Below are the mean nearest-neighbour distance, Poisson's ratio and band gap of 20 crystals that contain magnesium. None of these values is measured: each was calculated with PBEsol, using VASP.

| crystal | mean nearest-neighbour distance (Å) | Poisson's ratio | band gap (eV) |
|---|---|---|---|
| Li4Mg3ZnAs4 (P-43m) | 2.62 | 0.201 | 1.18 |
| Mg4SeO3 (Pm-3m) | 2.32 | 0.211 | 3.12 |
| Mg4ZnO5 (I4/mmm) | 2.10 | 0.222 | 2.68 |
| Mg3ZnSe4 (Pm-3m) | 2.70 | 0.244 | 0.00 |
| Mg2Cu2SnSb (P-4m2) | 2.66 | 0.258 | 0.00 |
| CaMgGe2O6 (R-3) | 1.94 | 0.264 | 3.97 |
| MgZn2S3 (P-3m1) | 2.53 | 0.265 | 0.53 |
| MgAs3P (Pc) | 2.40 | 0.267 | 0.00 |
| K2CaMgF6 (Fm-3m) | 2.20 | 0.279 | 6.68 |
| MgGeO3 (R-3c) | 1.79 | 0.279 | 2.50 |
| MgGeN2 (P3m1) | 1.88 | 0.280 | 0.19 |
| MgZnAl4S8 (F-43m) | 2.37 | 0.303 | 2.41 |
| YMg (P-6m2) | 3.30 | 0.317 | 0.00 |
| MgZr (CsCl type) | 3.02 | 0.325 | 0.00 |
| MgZn2Se3 (I-4m2) | 2.47 | 0.329 | 1.57 |
| Mg3Zn2CdSe6 (P31m) | 2.50 | 0.352 | 1.49 |
| Mg3Se2S (P3m1) | 2.51 | 0.358 | 2.56 |
| Mg2ZnCdS3O (Pm) | 2.18 | 0.367 | 1.22 |
| Mg2Cu (antifluorite) | 2.69 | 0.370 | 0.00 |
| MgGa3 (Cu3Au type) | 2.93 | 0.382 | 0.00 |

For this set of crystals, the band gap neither rises nor falls consistently with the Poisson's ratio. The Poisson's ratio ranges from 0.201 for Li4Mg3ZnAs4 to 0.382 for MgGa3.